Data memo: outward shift of the neighbours, maximum shift of a host atom and density of states near the Fermi level of point defects in crystals that contain hydrogen

Below are calculated values of outward shift of the neighbours, maximum shift of a host atom and density of states near the Fermi level for 7 point defects in crystals that contain hydrogen. All calculations used PBEsol in the unnamed plane-wave code.

```
crystal   crystal structure                                                    defect  mean outward shift of neighbours (Å)  max. shift of a host atom (Å)  DOS within 0.4 eV of the Fermi level (states/eV per atom)
BaCdSnH2               P3m1                       Sn-on-Cd antisite, cell of 40 atoms                                -0.272                           0.27                                                        0.1
ZrH                P4_2/mmc                              Zr vacancy, cell of 31 atoms                                -0.167                           0.24                                                        0.6
Th2AlH4              I4/mcm                              Al vacancy, cell of 41 atoms                                -0.006                           0.08                                                        0.4
ZrHfH4                 Imma  H vacancy (next to 6 H, 3 Hf and 1 Zr), cell of 23 atoms                                -0.014                           0.04                                                        0.2
HfH2                 I4/mmm                               H vacancy, cell of 23 atoms                                -0.030                           0.04                                                        0.2
Ti2WMoH2                 Cm                        W-on-Mo antisite, cell of 24 atoms                                 0.011                           0.03                                                        0.6
AcH2               fluorite                               H vacancy, cell of 47 atoms                                 0.032                           0.03                                                        0.3
```

The outward shift of the neighbours and the maximum shift of a host atom tend to move in opposite directions. Where the outward shift of the neighbours is larger, the maximum shift of a host atom is mostly smaller. The tendency does not hold for the Al vacancy in Th2AlH4 and the H vacancy in HfH2. Although the Al vacancy in Th2AlH4 has the larger outward shift of the neighbours, -0.006 Å against -0.030 Å, its maximum shift of a host atom of 0.08 Å is larger than the 0.04 Å of the H vacancy in HfH2. The extremes of outward shift of the neighbours are 0.032 Å for the H vacancy in AcH2 and -0.272 Å for the Sn-on-Cd antisite in BaCdSnH2.